Calcium-doped crystals: distance to the site's neighbours, density of states near the Fermi level and change in volume per atom

This entry collects the distance to the site's neighbours, density of states near the Fermi level and change in volume per atom of 14 calcium-doped crystals. The values are results of PBEsol calculations performed with VASP 6.6.1.

| crystal | crystal structure | defect | mean distance to neighbours (Å) | DOS within 0.4 eV of the Fermi level (states/eV per atom) | change in volume (%) |
|---|---|---|---|---|---|
| YCo4B | P6/mmm | Ca-doped, cell of 36 atoms | 3.08 | 1.13 | 0.30 |
| BaFe2As2 | I4/mmm | Ca-doped, cell of 25 atoms | 3.59 | 0.81 | -2.28 |
| SrMg2 | P6_3/mmc | Ca-doped, cell of 36 atoms | 3.74 | 0.73 | -0.78 |
| Cu3Ag2Se4 | P-43m | Ca-doped, cell of 36 atoms | 2.57 | 0.64 | 1.77 |
| BaSrBi6 | P4/mmm | Ca-doped, cell of 32 atoms | 3.48 | 0.54 | -1.06 |
| LuAl2 | cubic Laves | Ca-doped, cell of 24 atoms | 3.26 | 0.49 | 1.08 |
| LaAgPb5 | P4/mmm | Ca-doped, cell of 28 atoms | 3.44 | 0.45 | -0.22 |
| BaIr2P2 | I4/mmm | Ca-doped, cell of 25 atoms | 3.55 | 0.43 | -1.79 |
| LaPd2Sb2 | P4/nmm | Ca-doped, cell of 30 atoms | 3.55 | 0.41 | -0.09 |
| Sr2TiReO6 | Fm-3m | Ca-doped, cell of 40 atoms | 2.75 | 0.36 | -0.41 |
| BaNi2P4 | I4/mmm | Ca-doped, cell of 28 atoms | 3.47 | 0.36 | -1.43 |
| SrSi2 | I4_1/amd | Ca-doped, cell of 30 atoms | 3.22 | 0.29 | -0.91 |
| LaB6 | Pm-3m | Ca-doped, cell of 56 atoms | 3.03 | 0.13 | -0.03 |
| YSc5N6 | P-3m1 | Ca-doped, cell of 36 atoms | 2.38 | 0.11 | 1.50 |

Of the crystals in the table, Ca-doped SrMg2 has the largest distance to the site's neighbours, at 3.74 Å, and Ca-doped YSc5N6 the smallest, at 2.38 Å. The change in volume per atom generally decreases as the distance to the site's neighbours increases. Where the distance to the site's neighbours is larger, the change in volume per atom is for the most part smaller. An exception is found in Ca-doped LuAl2 and Ca-doped Sr2TiReO6. The distance to the site's neighbours of Ca-doped LuAl2 is larger (3.26 Å against 2.75 Å), but its change in volume per atom, at 1.08 %, is larger than that of Ca-doped Sr2TiReO6, at -0.41 %. Although the distance to the site's neighbours of Ca-doped LuAl2 (3.26 Å) is close to that of Ca-doped SrSi2 (3.22 Å), their changes in volume per atom differ markedly: 1.08 % against -0.91 %.